The following table gives formation energy, band gap and volume per atom for 13 crystals that contain strontium. These are calculated values, obtained with VASP at the PBE level.

| crystal | structure | formation energy (eV/atom) | band gap (eV) | volume per atom (Å³) |
|---|---|---|---|---|
| Ba3SrBiSb | Imm2 | −0.8259 | 0.0 | 44.114 |
| SrY2Si2 | P4mm | −0.2663 | 0.0 | 36.863 |
| SrGa2In2 | Imm2 | −0.3147 | 0.0 | 26.138 |
| NaSrP | P-62m | −0.8139 | 1.2 | 25.682 |
| SrAgAsS3 | Cc | −0.7700 | 2.0 | 24.797 |
| Sr2Cd5Pd5 | P-6m2 | −0.4174 | 0.0 | 22.067 |
| SrCaSnPbO6 | Cm | −1.9599 | 0.9 | 14.225 |
| Sr4Zr3TiO12 | Im-3m | −3.2339 | 2.7 | 13.971 |
| Sr2HfSnO6 | C2/m | −2.8250 | 3.8 | 13.822 |
| Sr2ZrRuO6 | P4/mbm | −2.5545 | 0.0 | 13.261 |
| Sr2VInO6 | P4/mmm | −2.3321 | 0.0 | 13.249 |
| Sr2CuWO6 | Fm-3m | −2.2286 | 0.0 | 12.823 |
| SrAl2SnO6 | P4/mmm | −2.2634 | 0.0 | 10.645 |

- At the top of the range for volume per atom is Ba3SrBiSb, with 44.114 Å³. At the bottom is SrAl2SnO6, with 10.645 Å³.
- Crystals whose formation energy is higher mostly show a larger volume per atom as well.
- Compare Sr2CuWO6 with Sr4Zr3TiO12: formation energy −2.2286 eV/atom against −3.2339 eV/atom, volume per atom 12.823 Å³ against 13.971 Å³. Here the higher formation energy comes with a smaller volume per atom, contrary to the tendency.
- Another exception concerns Sr2Cd5Pd5 and Ba3SrBiSb. Although Sr2Cd5Pd5 has the higher formation energy of the two, −0.4174 eV/atom as opposed to −0.8259 eV/atom, its volume per atom of 22.067 Å³ is smaller than the 44.114 Å³ found for Ba3SrBiSb.

These results say nothing about whether every crystal listed can be synthesised. Some are known only from calculation.